Computed ionisation energy, electron affinity and mean nearest-neighbour distance for films that contain gallium

The table lists the ionisation energy, electron affinity and mean nearest-neighbour distance of 13 films that contain gallium, calculated with PBEsol in VASP.

| crystal | crystal structure | film | ionisation energy (eV) | electron affinity (eV) | mean nearest-neighbour distance (Å) |
|---|---|---|---|---|---|
| ScAl2Ga3N6(10-10) | P31m | 4.8 Å | 5.77 | 4.0 | 1.8550 |
| Al2GaN3(100) | Cmc2_1 | 14.1 Å | 5.91 | 3.1 | 1.8688 |
| Sc2GaInO6(10-10) | P-3m1 | 11.7 Å | 5.41 | 3.4 | 2.0247 |
| AlGa2AsP2(010) | Imm2 | 7.8 Å | 5.32 | 4.3 | 2.3540 |
| GaIn2P3(100) | Imm2 | 4.0 Å | 5.43 | 3.7 | 2.3638 |
| Ga3As2P(010) | Imm2 | 11.8 Å | 5.00 | 4.1 | 2.3805 |
| AlGaSbP(11-20) | P3m1 | 6.1 Å | 5.06 | 4.7 | 2.4209 |
| Ga3SbAs2(100) | I-4m2 | 4.1 Å | 4.88 | 3.9 | 2.4388 |
| Al2Ga2InAs5(11-20) | R3m | 8.1 Å | 5.12 | 4.1 | 2.4569 |
| Al3GaSb3P(010) | Cm | 4.2 Å | 5.24 | 3.8 | 2.4659 |
| Ga2In3As3P2(11-20) | R3m | 6.2 Å | 5.09 | 4.7 | 2.4762 |
| GaIn4As4P(010) | Imm2 | 6.3 Å | 4.85 | 4.7 | 2.5628 |
| GaIn4Sb3As2(11-20) | R3m | 6.7 Å | 4.73 | 4.5 | 2.6767 |

Where the ionisation energy was higher, the mean nearest-neighbour distance was usually smaller. Al3GaSb3P(010) and Ga3As2P(010) went against this tendency. Al3GaSb3P(010) had the higher ionisation energy (5.24 eV against 5.00 eV), yet its mean nearest-neighbour distance (2.4659 Å) was larger than that of Ga3As2P(010) (2.3805 Å). Of all entries, Al2GaN3(100) gave the highest ionisation energy (5.91 eV) and GaIn4Sb3As2(11-20) the lowest (4.73 eV).